### Table of degree of spin polarisation near the Fermi level and density of states near the Fermi level for crystals that contain gallium

Here you find 11 crystals that contain gallium with their degree of spin polarisation near the Fermi level and density of states near the Fermi level, each calculated with r2SCAN in the unnamed code. You start from structures that were already relaxed with PBEsol.

| crystal | degree of spin polarisation (%) | DOS within 0.2 eV of the Fermi level (states/eV per atom) |
|---|---|---|
| GaRu6Sn (P-6m2) | 16 | 0.9 |
| Mn6GaSn (P-6m2) | 19 | 0.8 |
| MnGaCo2 (Heusler) | 26 | 0.6 |
| Mn2GaCo4Pb (R-3m) | 6 | 0.6 |
| MnGaFeAs (P2_1) | 15 | 0.5 |
| Mn2GaCo4Sn (R-3m) | 23 | 0.5 |
| Mn2GaCo4Si (R-3m) | 72 | 0.4 |
| MnGaNi2 (I4/mmm) | 2 | 0.4 |
| GaFe2BiO6 (R3) | 19 | 0.3 |
| GaInCuO4 (R3m) | 95 | 0.1 |
| La2GaFeO6 (P4/mmm) | 1 | 0.1 |

This set of crystals shows no clear link between density of states near the Fermi level and degree of spin polarisation near the Fermi level. Of all entries, GaInCuO4 shows the highest degree of spin polarisation near the Fermi level (95 %) and La2GaFeO6 the lowest (1 %).